For 8 crystals of space group Fm-3m that contain oxygen, the static permittivity, lattice parameter a, refractive index and bulk modulus were calculated with PBEsol, using VASP 6.6.1, and the results are collected in the following table.

| crystal | static relative permittivity | a (Å) | long-wavelength refractive index | bulk modulus (GPa) |
|---|---|---|---|---|
| TiSiPb2O6 | 130 | 7.615 | 2.72 | 206 |
| Sr2VGaO6 | 59 | 7.683 | 2.52 | 178 |
| Sr2NbAlO6 | 27 | 7.769 | 2.15 | 181 |
| Ba2NbAlO6 | 26 | 7.934 | 2.22 | 174 |
| Sr2HfTiO6 | 131 | 7.988 | 2.29 | 181 |
| Rb2NbSbO6 | 25 | 8.044 | 2.27 | 174 |
| Ba2ScNbO6 | 52 | 8.191 | 2.29 | 160 |
| Cs2NbSbO6 | 44 | 8.205 | 2.43 | 162 |

Cs2NbSbO6 shows the largest lattice parameter a in the table (8.205 Å), while the smallest belongs to TiSiPb2O6 (7.615 Å). The lattice parameter a and the bulk modulus tend to move in opposite directions: where the lattice parameter a is larger, the bulk modulus is usually lower. An exception is Sr2HfTiO6. Its lattice parameter a of 7.988 Å exceeds the 7.683 Å of Sr2VGaO6, but its bulk modulus, 181 GPa, is higher than that of Sr2VGaO6, 178 GPa.